With PBEsol in SIESTA, the band gap and formation energy were calculated for 6 crystals that contain zirconium, and the table collects the results. No calculation is needed for the mean atomic mass, which follows from the formula.

```
crystal,band gap (eV),formation energy (eV/atom),mean atomic mass (u)
ZrHfSiO6 (P222_1),4.80,-3.063,43.8
Sr2ZrHfO6 (Pmna),3.61,-3.565,54.1
Ca2ZrHfO6 (P4/mmm),3.33,-3.378,44.6
La2ZrZnO6 (Fm-3m),1.89,-3.028,53.0
ZrTiNb2O8 (I4/mmm),0.00,-2.928,37.7
Sc2ZrN3 (P-3m1),0.00,-2.327,37.2
```

On the whole, the formation energy falls as the band gap rises, though not in every case. A counterexample is ZrHfSiO6, whose band gap of 4.80 eV is larger than the 3.61 eV of Sr2ZrHfO6, while its formation energy, -3.063 eV/atom, is higher than the -3.565 eV/atom found for Sr2ZrHfO6. Among the crystals, 3 contain hafnium. Their mean band gap is 3.91 eV, that of the others 0.63 eV.